## Table of net spin moments per atom for crystals that contain selenium

For 12 crystals that contain selenium I have put together the net spin moments per atom below. None of these numbers are measured. They come from LDA calculations run in SIESTA 5.4.2. For the crystal structures, a relaxation with another method, rVV10, was done first. I should add that the mean atomic mass was not calculated in the runs. You get it from the formula alone.

```
crystal             mean atomic mass (u)  net moment per atom (μB)
Cr2SiGeSe6 (R3)                    67.85                      0.60
TaMnTe2Se2 (P-6m2)                108.17                      0.44
VCrP2Se8 (C2)                      66.39                      0.39
VGe2SbSe5 (P3m1)                   79.20                      0.22
IrMoSe4 (P2/m)                    100.68                      0.20
V2Te2SeS (Cm)                      78.02                      0.19
VRe3Se2S6 (P3m1)                   79.99                      0.09
Nb3VSe2S6 (P3m1)                   56.66                      0.07
Ta3VSe2S6 (P3m1)                   78.67                      0.07
VW3Se2S6 (P3m1)                    79.40                      0.06
Ti3VSe2S6 (P3m1)                   45.40                      0.06
VSnSe4 (P2/m)                      80.92                      0.00
```

The mean atomic mass does not follow the net spin moment per atom in any obvious way in this set. Cr2SiGeSe6 has the largest net spin moment per atom in the table, at 0.60 μB. The smallest net spin moment per atom belongs to VSnSe4, at 0.00 μB. The 9 crystals that contain vanadium have a mean net spin moment per atom of 0.13 μB, the others one of 0.41 μB.